The table below lists the change in volume per atom, density of states near the Fermi level and distance to the site's neighbours of 7 point defects in crystals that contain silicon, all calculated with PBE in the unnamed code.

| crystal | crystal structure | defect | change in volume (%) | DOS within 0.4 eV of the Fermi level (states/eV per atom) | mean distance to neighbours (Å) |
|---|---|---|---|---|---|
| Co2NiSi6 | I4/mmm | Zn-doped, cell of 36 atoms | 1.736 | 0.22 | 2.464 |
| VSiC2 | P3m1 | 25% Bi | 16.056 | 0.29 | 2.456 |
| BaSrSi4 | P-3m1 | In-doped, cell of 24 atoms | 2.583 | 0.33 | 2.587 |
| WSiC2 | P3m1 | Ga-doped, cell of 48 atoms | 0.886 | 0.35 | 2.047 |
| Ni3PtSi2Ge2 | Amm2 | Zn-doped, cell of 32 atoms | 1.717 | 0.37 | 2.695 |
| AlCo4SiO8 | F-43m | Ga-doped, cell of 28 atoms | 0.016 | 0.46 | 2.015 |
| Ti2Ta2Si3Ge | Pm | In-doped, cell of 32 atoms | 1.266 | 0.63 | 2.828 |

Among the crystals listed, In-doped Ti2Ta2Si3Ge has the highest density of states near the Fermi level, at 0.63 states/eV per atom, while Zn-doped Co2NiSi6 has the lowest, at 0.22 states/eV per atom. Taken as a whole, the entries with a higher density of states near the Fermi level show a smaller change in volume per atom in most cases. One departure concerns VSiC2 with 25% Bi and Zn-doped Co2NiSi6. The density of states near the Fermi level is 0.29 states/eV per atom for VSiC2 with 25% Bi and 0.22 states/eV per atom for Zn-doped Co2NiSi6, while the change in volume per atom is 16.056 % and 1.736 % respectively, so the change in volume per atom of VSiC2 with 25% Bi is larger despite the higher density of states near the Fermi level.